# Films that contain tungsten and their surface energy and mean nearest-neighbour distance

Below you'll find 18 films that contain tungsten with their surface energy and mean nearest-neighbour distance. These are calculated values. The method was PET-MAD-S 1.6, run in UPET.

| crystal | crystal structure | film | surface energy (J/m²) | mean nearest-neighbour distance (Å) |
|---|---|---|---|---|
| NbWC2(110) | P4/mmm | 8.8 Å | 0.9 | 2.11 |
| AlWBi(100) | I4mm | 5.3 Å | 1.1 | 2.65 |
| RuWO4(100) | Cmmm | 6.8 Å | 1.4 | 1.88 |
| TiGa6W(010) | C2/m | 7.6 Å | 1.5 | 2.60 |
| Ti2WSi6(001) | C222 | 12.9 Å | 1.8 | 2.54 |
| W3Si4Ge2(010) | C2/m | 9.1 Å | 1.9 | 2.55 |
| WN(11-20) | WC type | 7.2 Å | 2.0 | 2.12 |
| WMoSi3Ge(010) | Amm2 | 6.8 Å | 2.0 | 2.55 |
| W2MoSi6(100) | C2/m | 3.9 Å | 2.1 | 2.50 |
| TiW(001) | P2_1/m | 20.5 Å | 2.7 | 2.67 |
| NbWMo2(010) | Cmm2 | 9.1 Å | 2.9 | 2.68 |
| WMo6(100) | C2/m | 9.0 Å | 3.1 | 2.56 |
| NbW3(010) | Cmmm | 4.5 Å | 3.1 | 2.61 |
| W3Mo2(010) | Fmmm | 8.9 Å | 3.3 | 2.66 |
| Ta2WCN2(010) | Amm2 | 5.8 Å | 3.4 | 2.11 |
| W2B(101) | I4/mcm | 5.4 Å | 3.6 | 2.30 |
| WC(11-20) | WC type | 8.8 Å | 4.0 | 2.12 |
| TiW2(0001) | CdI2 type | 8.2 Å | 4.1 | 2.59 |

In this set, the surface energy doesn't follow the mean nearest-neighbour distance in any clear direction. AlWBi(100) and W3Mo2(010) have nearly the same mean nearest-neighbour distance, 2.65 Å and 2.66 Å. Their surface energy differs clearly, 1.1 J/m² against 3.3 J/m². The mean nearest-neighbour distance of NbWMo2(010) is the largest here, 2.68 Å. The mean nearest-neighbour distance of RuWO4(100) is the smallest, 1.88 Å.